**Computed minimum direct gaps for crystals that contain antimony**

For 15 crystals that contain antimony, I ran r2SCAN calculations in VASP and collected the minimum direct gaps in the table below. Before these calculations, the structures had been relaxed with PBE. The mean atomic mass follows from the formula alone and was not computed.

| crystal | structure | minimum direct gap (eV) | mean atomic mass (u) |
|---|---|---|---|
| NaLiSb2F12 | R-3m | 5.6 | 31 |
| CsSbH2O4 | P2_1 | 3.3 | 40 |
| Al12SbAs9P2 | Pm | 1.6 | 49 |
| TaSbO5 | Cmcm | 1.3 | 55 |
| Al4SbAs3 | R3m | 1.1 | 57 |
| Al4SbAs3 | P-43m | 1.1 | 57 |
| LaLu2SbO6 | R32 | 1.2 | 71 |
| TaPb2SbO6 | Fm-3m | 0.5 | 81 |
| AlIn3Sb2P2 | Amm2 | 0.2 | 85 |
| LaZnSbO | P4/nmm | 0.2 | 86 |
| AlIn2SbAs2 | I-4m2 | 0.3 | 88 |
| Y4Sb2Se3 | P-43m | 0.2 | 93 |
| AlGaIn2Sb4 | Fmm2 | 0.3 | 102 |
| CaCd2Sb2 | P-3m1 | 0.6 | 102 |
| Ba2AgSb | Heusler | 0.8 | 126 |

The minimum direct gap and the mean atomic mass tend to move in opposite directions in this table. Ba2AgSb and AlIn3Sb2P2 go against this: the minimum direct gap of Ba2AgSb is larger (0.8 eV against 0.2 eV), yet its mean atomic mass is higher (126 u against 85 u).